Using VASP and r2SCAN, we obtained the minimum direct gap and mean nearest-neighbour distance of 10 crystals that contain nitrogen, listed in the table that follows.

| crystal | minimum direct gap (eV) | mean nearest-neighbour distance (Å) |
|---|---|---|
| GaIn5N6 (R3) | 0.295 | 2.07 |
| Ba2CdN2 (I4/mmm) | 0.665 | 2.28 |
| Ga2InN3 (P6_3mc) | 0.919 | 1.97 |
| Y3Sc2InN6 (Cm) | 1.031 | 2.31 |
| ScAlN2 (P4/mmm) | 1.136 | 2.16 |
| MoN2 (P-6m2) | 1.307 | 1.63 |
| NbAgN2 (R-3m) | 1.344 | 2.23 |
| B6AsN5 (Cm) | 1.455 | 1.61 |
| Ca4HfN4 (P-1) | 1.709 | 2.23 |
| MgMoN2 (P6_3/mmc) | 1.772 | 2.13 |

In this table, the mean nearest-neighbour distance shows no clear dependence on the minimum direct gap. Averaged over the 3 crystals that contain indium, the minimum direct gap is 0.748 eV. For the remaining crystals it is 1.341 eV.